## Crystals that contain cobalt: density, mean nearest-neighbour distance and formation energy

Using the unnamed code at the PBEsol level, we obtain the density, mean nearest-neighbour distance and formation energy for 9 crystals that contain cobalt. The table below summarizes them. The mean atomic mass does not come from the calculations. It follows directly from the formula.

```
crystal,structure,mean atomic mass (u),density (g/cm³),mean nearest-neighbour distance (Å),formation energy (eV/atom)
Hf4CoIr7,C2/m,176.54,18.4,2.653,-0.64
CoNi2Si6,Immm,38.31,5.0,2.302,-0.53
TaAlCo2,Heusler,81.45,10.6,2.550,-0.48
FeCoB2,I-4m2,34.10,7.4,1.941,-0.45
In2Co3S2,R-3m,67.22,7.4,2.279,-0.41
Al2InFe3Co6,Immm,57.49,8.2,2.422,-0.20
Mg2CoNi4RhC2,I4/mmm,46.92,7.1,2.047,-0.18
Nb3Co,Pm-3n,84.41,8.9,2.583,-0.07
CoRh,WC type,80.92,10.9,2.564,0.07
```

Hf4CoIr7 shows the largest mean nearest-neighbour distance in the table (2.653 Å), while FeCoB2 shows the smallest (1.941 Å). Crystals with a larger mean nearest-neighbour distance mostly have a higher mean atomic mass as well. Compare CoNi2Si6 with In2Co3S2. The mean nearest-neighbour distance of CoNi2Si6 is larger (2.302 Å against 2.279 Å), while its mean atomic mass is lower (38.31 u against 67.22 u).